### A look at band gaps in crystals that contain indium

None of the values below were measured. The band gaps of these 13 crystals that contain indium were calculated with HSE03 in the unnamed code. Before these calculations, the crystal structures had been relaxed with r2SCAN. The column for mean atomic mass is the exception here: it is read off the formula, not computed.

```
crystal       structure  band gap (eV)  mean atomic mass (u)
BaIn2              Imma           0.00                122.32
In2AsN              R3m           0.00                 79.64
LaIn2              Imma           0.00                122.85
AlGa2In3Sb6          Cm           0.46                103.45
AlIn6As7             Cm           0.52                 88.60
LiInTe2            P3m1           0.87                 94.24
YSc8Ga2InN12       C2/m           1.30                 36.29
AlGaIn4N6            Cm           1.32                 53.34
Y3In2N5            Immm           1.58                 56.64
Zn3GaInO6           R3m           2.57                 43.33
MgHfIn2O6         P-3m1           2.66                 52.84
LaLuIn2O6         I-42m           3.45                 63.95
LuInSi2O7            C2           5.15                 41.63
```

Among the 4 crystals that contain oxygen, the mean band gap is 3.46 eV. For all the others it is 0.67 eV. As a rule, the mean atomic mass falls as the band gap rises in this table. The tendency has exceptions, among them LaLuIn2O6 and YSc8Ga2InN12. Although the band gap of LaLuIn2O6 is larger, at 3.45 eV against 1.30 eV, its mean atomic mass is higher: 63.95 u against 36.29 u.